### Point defects in crystals that contain arsenic: outward shift of the neighbours, maximum gap near the Fermi level and defect formation energy

Set: 10 point defects in crystals that contain arsenic. Quantities: outward shift of the neighbours, maximum gap near the Fermi level and defect formation energy. Source: PBEsol calculations in the unnamed plane-wave code.

```
crystal,crystal structure,defect,mean outward shift of neighbours (Å),max. gap near the Fermi level (eV),defect formation energy (eV)
LuAsO4,I4_1/amd,"As vacancy, cell of 47 atoms",-0.441,1.6,8.74
In4AsP3,P3m1,"In vacancy (site 4 of 4), cell of 31 atoms",-0.257,0.3,3.81
Ga2AsP,P-4m2,"P vacancy, cell of 31 atoms",-0.210,0.5,3.47
Al2Ga3Sb4As,Imm2,"Sb vacancy (site 1 of 4), cell of 49 atoms",-0.222,0.4,2.85
Ga5AsP4,Cm,"As-on-P antisite (site 3 of 4), cell of 30 atoms",0.064,1.4,0.22
RbSn2AsBr2,P-6m2,"Sn vacancy, cell of 23 atoms",-0.077,0.5,0.22
GaInAsP,Pmm2,"P-on-As antisite, cell of 32 atoms",-0.064,0.3,-0.11
GaAl3As4,Amm2,"Al-on-Ga antisite, cell of 64 atoms",0.001,1.1,-0.26
Al4As3P,Amm2,"P-on-As antisite (site 2 of 2), cell of 64 atoms",-0.063,1.2,-0.28
Al3InAs3P,Pm,"Al-on-In antisite, cell of 32 atoms",-0.139,1.4,-0.66
```

Of all entries, the As vacancy in LuAsO4 shows the highest defect formation energy, 8.74 eV. At the other end is the Al-on-In antisite in Al3InAs3P, with -0.66 eV. A higher defect formation energy usually goes with a smaller outward shift of the neighbours in this table. Not all pairs follow the trend. The As-on-P antisite in Ga5AsP4 has a higher defect formation energy than the Al-on-In antisite in Al3InAs3P (0.22 eV vs. -0.66 eV). Its outward shift of the neighbours is larger, though: 0.064 Å vs. -0.139 Å.